Calculated lattice parameter a, effective hole mass and band gap for crystals of space group R-3 that contain oxygen

For 7 crystals of space group R-3 that contain oxygen I give here the lattice parameter a, effective hole mass and band gap. The values come from my own calculations with PBEsol, run in CP2K.

| crystal | a (Å) | hole mass (mₑ) | band gap (eV) |
|---|---|---|---|
| La2SnPbO6 | 6.2053 | 1.9 | 2.4 |
| TaSn2BiO6 | 6.2037 | 0.5 | 2.0 |
| La2ZrPbO6 | 6.1900 | 0.9 | 2.4 |
| La2HfPbO6 | 6.1668 | 0.9 | 2.3 |
| La2TiPbO6 | 6.0942 | 0.8 | 2.0 |
| Na2NbBiO6 | 5.6464 | 4.9 | 0.9 |
| TaNbAg2O6 | 5.4855 | 1.8 | 1.3 |

I find the largest lattice parameter a for La2SnPbO6 and the smallest for TaNbAg2O6, at 6.2053 Å and 5.4855 Å respectively. A larger lattice parameter a mostly goes with a larger band gap in this table. TaSn2BiO6 has a larger lattice parameter a than La2HfPbO6 (6.2037 Å against 6.1668 Å), yet its band gap is smaller: 2.0 eV against 2.3 eV. Averaged over the 4 crystals that contain lead, the lattice parameter a comes to 6.1641 Å, against 5.7785 Å for the rest. In the series La2TiPbO6 6.0942 Å, La2ZrPbO6 6.1900 Å, La2HfPbO6 6.1668 Å a single element descends its group, and the lattice parameter a rises at some steps and falls at others. Measured band gaps are usually larger than those calculated with PBEsol.